We calculated the elastic constant C11 and mean nearest-neighbour distance of 9 crystals of space group R32 with PBEsol. The runs were done in the unnamed code. The table shows the results.

| crystal | C11 (GPa) | mean nearest-neighbour distance (Å) |
|---|---|---|
| Al3S2 | 55.4 | 2.37 |
| In5Sn | 56.5 | 3.27 |
| YTlO3 | 220.5 | 2.22 |
| Ti3Al2Mo3 | 247.4 | 2.55 |
| YInO3 | 261.1 | 2.18 |
| YGaO3 | 290.5 | 2.06 |
| YAlO3 | 322.2 | 2.01 |
| Nb3Al2W3 | 341.6 | 2.59 |
| PtRu5 | 609.1 | 2.65 |

There is no clear link between the mean nearest-neighbour distance and the elastic constant C11 here.